The following data cover 7 films with (110) faces. For each, the table gives the surface energy, work function and density of states near the Fermi level, calculated with PBEsol in VASP.

| crystal | crystal structure | film | surface energy (J/m²) | work function (eV) | DOS within 0.2 eV of the Fermi level (states/eV per atom) |
|---|---|---|---|---|---|
| TiCuRu2(110) | P4/mmm | 6.5 Å | 2.31 | 4.838 | 1.2 |
| HfCo2Si(110) | P4/mmm | 7.9 Å | 1.85 | 4.008 | 0.7 |
| YZnPt(110) | I4mm | 12.4 Å | 0.96 | 3.614 | 0.5 |
| VFe(110) | CsCl type | 12.0 Å | 2.64 | 4.552 | 1.1 |
| Sn(110) | I4_1/amd | 4.1 Å | 0.57 | 4.445 | 0.6 |
| Nb3Co2Mo(110) | Fmm2 | 8.5 Å | 2.93 | 4.308 | 1.2 |
| CoNiPt(110) | I4mm | 7.4 Å | 2.48 | 5.170 | 1.2 |

Broadly, the density of states near the Fermi level follows the work function: a larger work function mostly goes with a higher density of states near the Fermi level. Compare VFe(110) with Nb3Co2Mo(110): the work function of VFe(110) is larger (4.552 eV against 4.308 eV), while its density of states near the Fermi level is lower (1.1 states/eV per atom against 1.2 states/eV per atom). This runs against the tendency. The largest work function in the table belongs to CoNiPt(110) (5.170 eV). The smallest work function belongs to YZnPt(110) (3.614 eV).